## Data set on point defects in crystals that contain oxygen: change in volume per atom and distance to the site's neighbours

Listed below are 11 point defects in crystals that contain oxygen and their change in volume per atom and distance to the site's neighbours, each computed in SIESTA with LDA.

```
crystal    crystal structure                                                             defect  change in volume (%)  mean distance to neighbours (Å)
ScTaSi2O8              I-4m2                                                             25% Al                 1.883                            1.730
SiO2                  rutile                                                            12.5% N                 1.790                            1.791
WMoO6                   P4mm                                                            16.7% N                 1.610                            1.803
ZnO                 wurtzite                                                              25% N                -0.315                            1.942
WO3                     Pmmn  Nb-doped, −1% biaxial strain in the (100) plane, cell of 32 atoms                 0.799                            1.954
Ag2O                    Cmme                     25% N, +1.6% biaxial strain in the (110) plane                -2.048                            1.982
Ir3RuO8                 Cmmm                                                            6.25% F                 0.993                            2.053
WSeO                   P-6m2                                                             25% Nb                 0.410                            2.102
HfSnO4                Pmn2_1                                         Pb-doped, cell of 24 atoms                 1.926                            2.160
SrBi2O4                 C2/m                                         Cd-doped, cell of 28 atoms                -1.959                            2.220
CdSn5O6                 Pmm2                                          S-doped, cell of 24 atoms                 2.934                            2.807
```

The distances to the site's neighbours range from 1.730 Å for ScTaSi2O8 with 25% Al to 2.807 Å for S-doped CdSn5O6. For the crystals listed here, the distance to the site's neighbours and the change in volume per atom appear to be unrelated. For Nb-doped WO3 and Ag2O with 25% N, the distances to the site's neighbours agree closely (1.954 Å and 1.982 Å), while the change in volume per atom is 0.799 % for the first and -2.048 % for the second.